We now look at 6 crystals of space group I4/mmm. Their densities of states near the Fermi level, as given below, come from PBE+D3(BJ) calculations carried out in GPAW. All structures had first been relaxed with r2SCAN, and the calculations were then done on those structures. Unlike the other columns, the mean atomic mass needs no calculation of the crystal. The formula fixes it.

\begin{tabular}{lrr}
\hline
crystal & DOS within 0.2 eV of the Fermi level (states/eV per atom) & mean atomic mass (u) \\
\hline
Bi2TeO2 & 0.0 & 115.5 \\
SrHg2Si2 & 0.2 & 109.0 \\
SrAg2Si2 & 0.3 & 71.9 \\
Cu & 0.3 & 63.5 \\
SrLi2Si2 & 0.4 & 31.5 \\
SrIn2Si2 & 0.4 & 74.7 \\
\hline
\end{tabular}

There is a general tendency for the density of states near the Fermi level to be lower in crystals whose mean atomic mass is higher. An exception appears with SrIn2Si2 and Cu. The density of states near the Fermi level of SrIn2Si2 is higher (0.4 states/eV per atom, against 0.3 states/eV per atom for Cu), even though SrIn2Si2 has the higher mean atomic mass (74.7 u, against 63.5 u).